For each of 9 nitrogen interstitials, we calculated the maximum shift of a host atom and density of states near the Fermi level with PBEsol, using VASP, and the results are collected in the table below.

| crystal | crystal structure | defect | max. shift of a host atom (Å) | DOS within 0.4 eV of the Fermi level (states/eV per atom) |
|---|---|---|---|---|
| Nb3CN2 | P-6m2 | N interstitial, cell of 25 atoms | 0.42 | 0.236 |
| NbB2 | P6/mmm | N interstitial, cell of 25 atoms | 0.30 | 0.310 |
| TiNbCN | R3m | N interstitial, cell of 29 atoms | 0.21 | 0.324 |
| Hf2SnC | P6_3/mmc | N interstitial, cell of 33 atoms | 0.44 | 0.325 |
| TiN | rock salt | N interstitial, cell of 33 atoms | 0.64 | 0.375 |
| Hf2S | P6_3/mmc | N interstitial, cell of 25 atoms | 0.10 | 0.398 |
| RuO2 | P4_2/mnm | N interstitial, +1% biaxial strain in the (001) plane, cell of 25 atoms | 0.99 | 0.588 |
| Ir3W | P6_3/mmc | N interstitial, cell of 25 atoms | 0.14 | 0.596 |
| SrIr2 | cubic Laves | N interstitial, cell of 25 atoms | 0.33 | 0.793 |

The maximum shift of a host atom is largest for the N interstitial in RuO2 (0.99 Å) and smallest for the N interstitial in Hf2S (0.10 Å). There is no obvious tendency connecting maximum shift of a host atom and density of states near the Fermi level in this table, so one cannot be used to guess the other.